# Computed data for crystals that contain selenium: Debye temperature and density

The table lists the calculated Debye temperature and density of 9 crystals that contain selenium, obtained with BEEF-vdW in VASP 6.6.1.

```
crystal              elastic Debye temperature (K)  density (g/cm³)
PtSe (rock salt)                               201             12.0
Pt4Se3S (Pm-3m)                                205             11.8
Pt2SeS (P4/mmm)                                210             11.7
Pt4SeS3 (Pm-3m)                                217             11.6
Pb2SeS3 (Fmm2)                                 197              6.3
InCuSeS (Pm)                                   242              5.0
BaYSe2F (P4/mmm)                               274              4.8
TiZnCu2Se2S2 (Fmm2)                            253              4.5
Mg2AlAgSe4 (I-42m)                             232              3.9
```

Where the Debye temperature is higher, the density is mostly lower. Pt4Se3S runs against this tendency: its Debye temperature is higher than that of Pb2SeS3 (205 K vs. 197 K), but its density is higher (11.8 g/cm³ vs. 6.3 g/cm³). The same holds for BaYSe2F and Mg2AlAgSe4: although the Debye temperature of BaYSe2F (274 K) is higher than that of Mg2AlAgSe4 (232 K), the density of BaYSe2F (4.8 g/cm³) is higher than that of Mg2AlAgSe4 (3.9 g/cm³). Of all entries, PtSe has the highest density and Mg2AlAgSe4 the lowest density, with 12.0 g/cm³ and 3.9 g/cm³.